Maximum atomic spin moment and density of states near the Fermi level of crystals that contain manganese

Below are maximum atomic spin moment and density of states near the Fermi level of 10 crystals that contain manganese. The values come from PBE calculations run in FLEUR. These calculations start from structures relaxed with PBEsol.

| crystal | structure | max. spin moment of an atom (μB) | DOS within 0.2 eV of the Fermi level (states/eV per atom) |
|---|---|---|---|
| MnZn3 | Cu3Au type | 2.66 | 0.55 |
| Mn3Fe4Co | C2/m | 2.36 | 0.97 |
| MnCo4Ni3 | P-4m2 | 3.00 | 0.92 |
| MnNi | CsCl type | 3.35 | 0.78 |
| Mn3Ni2PtSb3 | P3m1 | 3.66 | 0.25 |
| Mn3Ge | Cu3Au type | 1.68 | 1.08 |
| MnGa2Co | P4/mmm | 2.39 | 0.44 |
| Mn3Ga | Pm-3n | 0.36 | 1.40 |
| Mn2Fe5Ni | Amm2 | 2.13 | 1.54 |
| Mn3Zn4W | P4/mmm | 3.08 | 0.54 |

A larger maximum atomic spin moment generally goes with a lower density of states near the Fermi level, though not in every case. Compare MnNi and MnGa2Co: maximum atomic spin moment is 3.35 μB and 2.39 μB, density of states near the Fermi level is 0.78 states/eV per atom and 0.44 states/eV per atom. So MnNi has the larger maximum atomic spin moment but the higher density of states near the Fermi level. Compare Mn3Fe4Co and MnGa2Co: maximum atomic spin moment nearly equal at 2.36 μB and 2.39 μB, density of states near the Fermi level well apart at 0.97 states/eV per atom and 0.44 states/eV per atom.